**Mean nearest-neighbour distance and band gap for a set of sheets that contain gallium**

The values in the table below are the mean nearest-neighbour distance and band gap of 7 sheets that contain gallium, calculated with PBE using GPAW.

```
crystal	mean nearest-neighbour distance (Å)	band gap (eV)
Al5GaSe3S3	2.38	2.0
Al2Ga4Se3S3	2.39	2.2
Ga2Au2TeS3	2.40	0.0
Ga4Se3S	2.45	1.9
Ga6TeSe2S3	2.46	1.8
Ga6TeSe5	2.49	1.7
GaSnBiTe4	3.01	0.0
```

The 4 crystals that contain tellurium have a mean band gap of 0.9 eV, while the others average 2.0 eV. The band gap and the mean nearest-neighbour distance broadly run against each other here, so that a larger band gap usually comes with a smaller mean nearest-neighbour distance. Ga6TeSe2S3 and Ga2Au2TeS3 go against the trend. With a band gap of 1.8 eV, Ga6TeSe2S3 lies above Ga2Au2TeS3 at 0.0 eV, while its mean nearest-neighbour distance is larger, at 2.46 Å against 2.40 Å.